Using PBE0 as implemented in the unnamed code, we computed the minimum direct gap, lattice parameter a and density of 8 crystals of space group I-42d. The table below summarizes these values. The column for mean atomic mass is derived from each formula and does not depend on the calculations.

<table>
<tr><th>crystal</th><th>minimum direct gap (eV)</th><th>a (Å)</th><th>mean atomic mass (u)</th><th>density (g/cm³)</th></tr>
<tr><td>CdGeP2</td><td>2.34</td><td>5.756</td><td>62</td><td>4.571</td></tr>
<tr><td>CuBSe2</td><td>3.07</td><td>5.321</td><td>58</td><td>5.688</td></tr>
<tr><td>ZnGeAs2</td><td>1.62</td><td>5.694</td><td>72</td><td>5.261</td></tr>
<tr><td>AlCuSe2</td><td>2.95</td><td>5.634</td><td>62</td><td>4.709</td></tr>
<tr><td>ZnGeP2</td><td>2.73</td><td>5.469</td><td>50</td><td>4.137</td></tr>
<tr><td>InCuSe2</td><td>1.47</td><td>5.825</td><td>84</td><td>5.626</td></tr>
<tr><td>ZnGeSb2</td><td>1.10</td><td>6.131</td><td>95</td><td>5.547</td></tr>
<tr><td>GaCuSe2</td><td>2.02</td><td>5.646</td><td>73</td><td>5.466</td></tr>
</table>

The values of the minimum direct gap span from 1.10 eV, found for ZnGeSb2, to 3.07 eV, found for CuBSe2. Crystals with a larger minimum direct gap tend to have a smaller lattice parameter a. Compare CdGeP2 with ZnGeAs2. The minimum direct gap is larger for CdGeP2 (2.34 eV against 1.62 eV), but the lattice parameter a of CdGeP2 is larger (5.756 Å against 5.694 Å). In the series AlCuSe2 2.95 eV, GaCuSe2 2.02 eV, InCuSe2 1.47 eV, where one element is replaced by the next one down its group, the minimum direct gap falls at each step.